## Volume per atom, band gap and density of crystals that contain selenium

We calculated the volume per atom, band gap and density of 9 crystals that contain selenium at the PBE+D2 level with Quantum ESPRESSO 7.5. The values are listed in the table below.

| crystal | structure | volume per atom (Å³) | band gap (eV) | density (g/cm³) |
|---|---|---|---|---|
| MoTeSe | P-3m1 | 22.828 | 0.385 | 7.34 |
| MoSe2 | P6_3/mmc | 20.631 | 0.844 | 6.81 |
| NbSe2 | CdI2 type | 21.948 | 0.000 | 6.33 |
| GeSnSe2 | R-3m | 23.808 | 0.000 | 6.09 |
| Sb2Se3 | R-3m | 26.860 | 0.000 | 5.94 |
| ZrCdSeC | P3m1 | 22.096 | 0.803 | 5.54 |
| MgSe | rock salt | 20.433 | 1.801 | 4.20 |
| Nb2Se5 | C2/m | 33.535 | 0.000 | 4.11 |
| Li2Se | antifluorite | 17.909 | 2.975 | 2.87 |

On the whole, the volume per atom tends to be smaller where the band gap is larger. MoTeSe and NbSe2 depart from this trend: MoTeSe has the larger band gap (0.385 eV against 0.000 eV), yet its volume per atom is larger (22.828 Å³ against 21.948 Å³).